The table lists mean nearest-neighbour distance, density and formation energy for 13 crystals that contain ruthenium. I calculated every value with PBE, running Quantum ESPRESSO.

\begin{tabular}{lrrrr}
\hline
crystal & structure & mean nearest-neighbour distance (Å) & density (g/cm³) & formation energy (eV/atom) \\
\hline
SrRuO3 & cubic perovskite & 2.15 & 6.30 & -1.743 \\
HfTi2RuO8 & P422 & 1.97 & 6.92 & -2.421 \\
BaCuRuAs2 & I-4m2 & 2.66 & 6.92 & -0.490 \\
NbRuN2 & P3m1 & 1.99 & 7.32 & -0.263 \\
LaRu2P2 & I4/mmm & 2.52 & 7.52 & -1.050 \\
Sc2Cu3Ru3C2 & P4mm & 2.14 & 7.62 & -0.100 \\
PdPtRu2Si4 & Pm & 2.43 & 8.96 & -0.645 \\
ZnNiRuSn & P4mm & 2.66 & 9.71 & -0.060 \\
PtIrRu2Si4 & Pm & 2.43 & 10.35 & -0.661 \\
CuRu & WC type & 2.64 & 10.40 & 0.324 \\
CoRu & R-3m & 2.59 & 10.62 & 0.191 \\
PtRu2 & P-62m & 2.70 & 15.34 & 0.059 \\
PtRu2W & Heusler & 2.69 & 16.10 & 0.191 \\
\hline
\end{tabular}

- Broadly speaking, a crystal with a higher formation energy also has a higher density, but the pattern is not strict.
- Against this, NbRuN2 has a higher formation energy than PtIrRu2Si4 (-0.263 eV/atom against -0.661 eV/atom), while its density is lower: 7.32 g/cm³ against 10.35 g/cm³.
- On average, the density is 12.69 g/cm³ for the 4 crystals that contain platinum and 8.15 g/cm³ for the others.